## The density, density of states near the Fermi level and volume per atom of crystals that contain palladium from calculation

We calculated the density, density of states near the Fermi level and volume per atom of 15 crystals that contain palladium with PBE in Quantum ESPRESSO 7.5. The table collects the results. Mean atomic masses are obtained from the formulas alone and are not results of the calculations.

| crystal | structure | density (g/cm³) | DOS within 0.2 eV of the Fermi level (states/eV per atom) | mean atomic mass (u) | volume per atom (Å³) |
|---|---|---|---|---|---|
| CoNi2Pd | Cmmm | 9.6 | 1.4 | 71 | 12.17 |
| NiPdSi | P-62m | 8.4 | 0.2 | 64 | 12.78 |
| LiZnPd2 | Heusler | 8.6 | 0.2 | 71 | 13.80 |
| Mn2CoPd | P-6m2 | 8.2 | 0.6 | 69 | 13.91 |
| VPd3 | I4/mmm | 10.5 | 0.9 | 93 | 14.69 |
| Ni2Pd2SiGe3 | Pm | 8.1 | 0.3 | 72 | 14.80 |
| Pd2Pt | Immm | 14.7 | 2.1 | 136 | 15.37 |
| Pd2Pt | I4/mmm | 14.7 | 2.1 | 136 | 15.38 |
| TiPdPt2Si4 | Pm | 8.8 | 0.6 | 82 | 15.41 |
| InFePd6 | P4/mmm | 10.8 | 0.7 | 101 | 15.62 |
| Ti4PdSi | P-6m2 | 5.7 | 0.9 | 54 | 15.90 |
| Ag5Pd3 | I4/mmm | 10.6 | 0.4 | 107 | 16.77 |
| InAgAuPd3 | P3m1 | 12.1 | 0.4 | 123 | 16.94 |
| LaPd3B | Pm-3m | 9.0 | 0.9 | 94 | 17.21 |
| PdPtBr8 | Imm2 | 5.5 | 0.9 | 94 | 28.56 |

VPd3 and PdPtBr8 have nearly the same mean atomic mass (93 u and 94 u) but clearly different values of density (10.5 g/cm³ and 5.5 g/cm³). In general, the density is higher for crystals whose mean atomic mass is higher. PdPtBr8 runs against this tendency: its mean atomic mass is higher than that of CoNi2Pd (94 u vs. 71 u), but its density is lower (5.5 g/cm³ vs. 9.6 g/cm³). PdPtBr8 has the heavier atoms but also the larger volume per atom, 28.56 Å³ compared with 12.17 Å³ for CoNi2Pd. This is why it is less dense than CoNi2Pd. Crystals that contain silicon (4 in the table) average 7.8 g/cm³ in density, the others 10.4 g/cm³. With PBE, volumes usually come out slightly too large and densities slightly too low.